**Table of net spin moment per atom and degree of spin polarisation near the Fermi level for crystals of three elements**

The table below lists the net spin moment per atom and degree of spin polarisation near the Fermi level of 16 crystals of three elements, all calculated with PW91 in SIESTA. All structures come from an earlier relaxation with PBE.

```
crystal,net moment per atom (μB),degree of spin polarisation (%)
LiNiO2 (R-3m),0.250,100.0
MnWF6 (R-3),0.375,100.0
ScTiO3 (R-3c),0.199,92.5
TiTaO4 (I-4m2),0.130,89.6
TiNbO4 (I-4m2),0.115,74.7
Co3Ni2Pd2 (R3m),1.031,73.8
Fe2Co3Ni3 (P-4m2),1.530,60.9
Mn2NiAg (P4/mmm),2.139,50.1
Ni2Pd2Pt3 (R3m),0.367,48.4
Co2Cu2Ag (R-3m),0.676,45.8
MnCoNi2 (Pmmm),1.558,34.8
TiCoCu2 (Pmmm),0.113,21.3
Sr2RuO4 (I4/mmm),0.041,9.5
TiMoN2 (P3m1),0.037,7.2
Hf2CrN3 (P-3m1),0.338,4.2
SrRuO3 (cubic perovskite),0.378,3.3
```

TiNbO4 and Co3Ni2Pd2 are close in degree of spin polarisation near the Fermi level, 74.7 % against 73.8 %. In net spin moment per atom they sit well apart, 0.115 μB against 1.031 μB. Within this table, knowing the degree of spin polarisation near the Fermi level doesn't help much in guessing the net spin moment per atom.